# Median optical transition energy and formation energy of crystals of space group Cc that contain sulfur

The median optical transition energy and formation energy shown here for 7 crystals of space group Cc that contain sulfur were obtained by calculation, with r2SCAN as the method and VASP as the program.

```
crystal	median optical transition energy (eV)	formation energy (eV/atom)
Cu2GeS3	3.433	-0.4237
Ga2TeSeS	5.383	-0.6603
In2S3	5.971	-0.7379
GaInS3	6.230	-0.7679
AlGaTeSeS	5.758	-0.8019
Ga2S3	6.497	-0.8208
Al2TeSeS	6.061	-0.9608
```

Of all the crystals listed, Ga2S3 has the highest median optical transition energy (6.497 eV) and Cu2GeS3 the lowest (3.433 eV). The median optical transition energy and the formation energy tend to run against each other. Where the median optical transition energy is higher, the formation energy is mostly lower. The tendency does not always hold. For In2S3 the median optical transition energy is 5.971 eV, for AlGaTeSeS it is 5.758 eV. The formation energy of In2S3 is -0.7379 eV/atom, which is higher than the -0.8019 eV/atom of AlGaTeSeS. By median optical transition energy alone, In2S3 (5.971 eV) and Al2TeSeS (6.061 eV) are hard to tell apart. Their formation energies, -0.7379 eV/atom and -0.9608 eV/atom, are clearly different.